## Calculated volume per atom and density for crystals of space group Cm

For 8 crystals of space group Cm, the table gives the volume per atom and density as calculated with r2SCAN in VASP 6.6.1.

```
crystal      volume per atom (Å³)  density (g/cm³)
Al4Ga2AsP5                 20.789            3.176
MgCdHgO3                   15.053            7.084
In5As4P                    27.916            5.382
Hg7Te5Se2                  33.788            7.723
Ca4I5Br3                   38.781            3.692
ZnBeTeS                    20.818            4.667
Al3Ga3SbAs5                23.832            4.567
Si5Ge7                     21.566            4.163
```

For the density, the extremes are Hg7Te5Se2 at 7.723 g/cm³ and Al4Ga2AsP5 at 3.176 g/cm³. The density and the volume per atom show no clear relation in this table. Density is the mean atomic mass divided by the volume per atom. With the mass in u and the volume in Å³, multiplying by 1.6605 gives the density in g/cm³.